For 15 crystals that contain oxygen, the table gives the band gaps. These are calculated values, obtained with revPBE in GPAW. The atomic positions and cell shapes come from an earlier relaxation with PBE. The mean atomic mass is not a result of the calculations. It follows directly from the formula of each crystal.

```
crystal             band gap (eV)  mean atomic mass (u)
HfSi2O6 (C2)                 5.30                    37
CaSO4 (F-43m)                5.05                    23
BaZnCd2O4 (P4/mmm)           0.00                    61
HfO2 (Pca2_1)                4.41                    70
WO2 (rutile)                 0.00                    72
FeO (rock salt)              0.00                    36
Mg2CdO3 (P3m1)               1.12                    35
SrZrHfSnO6 (R3m)             3.30                    57
BaCaCd2O4 (P4/mmm)           0.00                    58
Ba2ScTaO6 (P4/mmm)           1.14                    60
Ga2O3 (C2/m)                 2.03                    37
MgTi2O5 (Cmcm)               2.84                    25
K2NbSbO6 (Fm-3m)             2.07                    39
HfO2 (I4_1/amd)              4.48                    70
Cd2GeSnO6 (R3)               0.66                    51
```

Take SrZrHfSnO6 and BaCaCd2O4: their mean atomic masses (57 u and 58 u) are close, while their band gaps (3.30 eV and 0.00 eV) are clearly apart. In this table, the mean atomic mass and the band gap show no clear relation to each other. Splitting the table in two, we find a mean band gap of 4.37 eV for the 4 crystals that contain hafnium and of 1.36 eV for the rest.

Some of these crystals exist only on paper, and calculations like these do not show which of them can be made.